The table lists the Poisson's ratio, mean nearest-neighbour distance, density and longitudinal speed of sound of 9 crystals that contain gallium, calculated with PET-OMAD-S in UPET 0.3.1.

\begin{tabular}{lrrrrr}
\hline
crystal & structure & Poisson's ratio & mean nearest-neighbour distance (Å) & density (g/cm³) & longitudinal speed of sound (km/s) \\
\hline
AlGaBi2 & P4/mmm & 0.4004 & 3.2194 & 8.609 & 2.71 \\
Li2GaIr & F-43m & 0.3284 & 2.5619 & 8.846 & 4.17 \\
CaGa & Cmcm & 0.2197 & 2.8805 & 3.645 & 4.39 \\
ScAlGaBP4 & P1 & 0.3401 & 2.1871 & 3.061 & 6.15 \\
Al2Ga4P3N3 & P3m1 & 0.2892 & 2.0631 & 4.289 & 6.60 \\
VGaFe2 & Heusler & 0.2809 & 2.4443 & 8.580 & 6.72 \\
Al3Ga2BP6 & P3m1 & 0.2816 & 2.2585 & 3.063 & 6.90 \\
AlGa5N6 & P3m1 & 0.2646 & 1.9317 & 5.663 & 7.57 \\
Y2Sc4AlGaN8 & Fmmm & 0.2361 & 2.1811 & 5.145 & 8.32 \\
\hline
\end{tabular}

Broadly, mean nearest-neighbour distance and longitudinal speed of sound run opposite, so a larger mean nearest-neighbour distance usually means a lower longitudinal speed of sound. The trend fails for VGaFe2 against ScAlGaBP4. With the larger mean nearest-neighbour distance (2.4443 Å against 2.1871 Å), VGaFe2 has the higher longitudinal speed of sound (6.72 km/s against 6.15 km/s). The longitudinal speed of sound ranges from 2.71 km/s for AlGaBi2 to 8.32 km/s for Y2Sc4AlGaN8.

Some of these crystals exist only on paper, and calculations like these do not show which of them can be made.